**Density, formation energy and mean nearest-neighbour distance, calculated for crystals that contain iron**

This table holds calculated density, formation energy and mean nearest-neighbour distance for 9 crystals that contain iron. The method was PBEsol, and the program was GPAW 26.7.0.

| crystal | structure | density (g/cm³) | formation energy (eV/atom) | mean nearest-neighbour distance (Å) |
|---|---|---|---|---|
| Cs2FeCl4 | I4/mmm | 3.8 | −1.5036 | 2.741 |
| Fe2PtRu | P4/mmm | 13.2 | −0.0137 | 2.595 |
| Hf2Fe4SnC | P4/mmm | 11.5 | 0.3358 | 2.525 |
| Fe8Ni3Cu | P-3m1 | 8.5 | 0.0857 | 2.489 |
| Fe2CoNi | P4/mmm | 8.7 | 0.0356 | 2.471 |
| AlFeBi2S6 | R3 | 5.5 | −0.4527 | 2.438 |
| ZrFe2Si2 | I4/mmm | 6.4 | −0.7308 | 2.365 |
| Fe2GeSeS2 | Pc | 6.4 | −0.5277 | 2.222 |
| FeCo8Se6S2 | I4/mmm | 7.0 | −0.3702 | 2.222 |

Across these crystals, density and mean nearest-neighbour distance appear unrelated.